Below you'll find the mean nearest-neighbour distance and elastic constant C11 of 6 crystals that contain tantalum. Everything was calculated in SevenNet at the SevenNet-0 level. Just to be clear, the mean atomic mass comes from the formula, not from the calculations.

| crystal | structure | mean nearest-neighbour distance (Å) | C11 (GPa) | mean atomic mass (u) |
|---|---|---|---|---|
| TaMnZnAl9 | P-6m2 | 2.64 | 129 | 45 |
| TaAlCoNi | P4mm | 2.50 | 218 | 81 |
| MgTaO3 | cubic perovskite | 2.17 | 360 | 51 |
| TaC | P-62m | 2.13 | 391 | 96 |
| CaTa2O6 | Fm-3m | 2.08 | 452 | 55 |
| TaVCN | P-6m2 | 2.04 | 250 | 64 |

Crystals with a larger mean nearest-neighbour distance mostly have a lower elastic constant C11. It doesn't hold for TaC compared with TaVCN. Its mean nearest-neighbour distance is larger (2.13 Å against 2.04 Å), yet its elastic constant C11, at 391 GPa, is higher than that of TaVCN, at 250 GPa.